# A table of density of states near the Fermi level and lattice parameter a for crystals of space group P4/nmm

This table collects calculated values for 10 crystals of space group P4/nmm. The properties shown are density of states near the Fermi level and lattice parameter a, and every value comes from optB88-vdW calculations in CP2K 2026.2.

<table>
<tr><th>crystal</th><th>DOS within 0.2 eV of the Fermi level (states/eV per atom)</th><th>a (Å)</th></tr>
<tr><td>MoSO</td><td>0.62</td><td>3.2742</td></tr>
<tr><td>TaSiAs</td><td>0.27</td><td>3.5389</td></tr>
<tr><td>PtSO</td><td>0.61</td><td>3.6569</td></tr>
<tr><td>TaVSi</td><td>0.81</td><td>3.7009</td></tr>
<tr><td>ZrSiTe</td><td>0.24</td><td>3.7175</td></tr>
<tr><td>TiTaSi</td><td>0.62</td><td>3.7536</td></tr>
<tr><td>HfTaSi</td><td>0.42</td><td>3.8203</td></tr>
<tr><td>ZrTaSi</td><td>0.45</td><td>3.8416</td></tr>
<tr><td>SrRuN2</td><td>0.61</td><td>3.8700</td></tr>
<tr><td>LaPd2Sb2</td><td>0.38</td><td>4.7552</td></tr>
</table>

Of all the crystals in the table, TaVSi has the highest density of states near the Fermi level, at 0.81 states/eV per atom, and ZrSiTe has the lowest density of states near the Fermi level, at 0.24 states/eV per atom. It is natural to ask whether the density of states near the Fermi level and the lattice parameter a are linked. For the crystals in this table, there is no clear sign that they are.